## Calculated surface energy and band gap of films that contain cadmium

Here we turn to 11 films that contain cadmium, whose surface energy and band gap were calculated with PBE. All calculations were made in VASP, and the table below sets out the results.

| crystal | crystal structure | film | surface energy (J/m²) | band gap (eV) |
|---|---|---|---|---|
| CdS(11-20) | wurtzite | 4.2 Å | 0.27 | 2.345 |
| CdHgSeS(11-20) | P3m1 | 4.3 Å | 0.14 | 1.780 |
| Cd5Te4Se(11-20) | R3m | 6.9 Å | 0.22 | 1.426 |
| Cd3Hg2Te4Se(100) | I-4m2 | 7.0 Å | 0.19 | 0.970 |
| In4CdAs4S(11-20) | R3m | 8.7 Å | 0.40 | 0.878 |
| Zn2CdO3(11-20) | P3m1 | 10.1 Å | 0.63 | 0.785 |
| Y4CdAs4S(11-20) | R3m | 6.8 Å | 0.63 | 0.757 |
| SrCd2P2(0001) | P-3m1 | 7.3 Å | 0.42 | 0.706 |
| CdSiN2(11-20) | R3m | 6.3 Å | 0.35 | 0.664 |
| MgCd2O3(10-10) | P-3m1 | 8.4 Å | 1.63 | 0.000 |
| Mg5Cd(010) | C2/m | 14.3 Å | 0.74 | 0.000 |

- Taking the 4 crystals that contain sulfur on their own, we find a mean band gap of 1.440 eV. For the remaining crystals the mean is 0.650 eV.
- As a broad tendency, the crystals with the larger band gap are those with the lower surface energy, but the tendency admits exceptions.
- Exceptions exist, and Zn2CdO3(11-20) and CdSiN2(11-20) provide one. Although Zn2CdO3(11-20) has the larger band gap of the two, 0.785 eV against 0.664 eV, its surface energy of 0.63 J/m² is higher than that of CdSiN2(11-20), 0.35 J/m².